The table lists density of states near the Fermi level, change in volume per atom and distance to the site's neighbours for 12 point defects in crystals that contain magnesium. All values were calculated with PBEsol in VASP.

| crystal | crystal structure | defect | DOS within 0.4 eV of the Fermi level (states/eV per atom) | change in volume (%) | mean distance to neighbours (Å) |
|---|---|---|---|---|---|
| Mg2Sc | P6_3/mmc | Ag-doped, cell of 24 atoms | 1.04 | -2.0 | 3.142 |
| CaMg2 | P6_3/mmc | Zr-doped, cell of 36 atoms | 0.73 | -2.3 | 3.536 |
| LaMg2Al3 | P6/mmm | Cu-doped, cell of 36 atoms | 0.48 | -1.7 | 2.684 |
| LiMg2 | P-3m1 | Ag-doped, cell of 24 atoms | 0.44 | -2.7 | 3.087 |
| Mg10InAs | Amm2 | 3.33% Cd | 0.39 | -0.3 | 3.123 |
| Na4MgAu | I422 | Li-doped, cell of 24 atoms | 0.39 | -1.2 | 2.700 |
| Mg | hcp | 2.78% Si | 0.39 | -1.6 | 3.099 |
| MgZn2 | P6_3/mmc | Sc-doped, cell of 36 atoms | 0.27 | 0.1 | 3.021 |
| MgCu4Sn | F-43m | Pd-doped, cell of 24 atoms | 0.26 | 1.3 | 2.563 |
| MgAgSb | half-Heusler | Ge-doped, cell of 24 atoms | 0.16 | -2.0 | 2.702 |
| Mg2CdSnSe4 | P4/mmm | Ga-doped, cell of 32 atoms | 0.13 | -0.6 | 2.770 |
| Mg2AsH | P4/mmm | Te-doped, cell of 32 atoms | 0.07 | 2.8 | 2.946 |

A tendency is seen: as the density of states near the Fermi level rises, the change in volume per atom mostly falls. The trend is not followed by Mg10InAs with 3.33% Cd and Ge-doped MgAgSb. The density of states near the Fermi level of Mg10InAs with 3.33% Cd is higher (0.39 states/eV per atom, against 0.16 states/eV per atom for Ge-doped MgAgSb), while the change in volume per atom of Mg10InAs with 3.33% Cd, at -0.3 %, is larger than the -2.0 % of Ge-doped MgAgSb. A further exception is found for Ag-doped Mg2Sc and Ag-doped LiMg2: Ag-doped Mg2Sc has the higher density of states near the Fermi level (1.04 states/eV per atom against 0.44 states/eV per atom), yet its change in volume per atom is larger than that of Ag-doped LiMg2 (-2.0 % against -2.7 %). Of all entries, Te-doped Mg2AsH has the largest change in volume per atom (2.8 %) and Ag-doped LiMg2 the smallest (-2.7 %).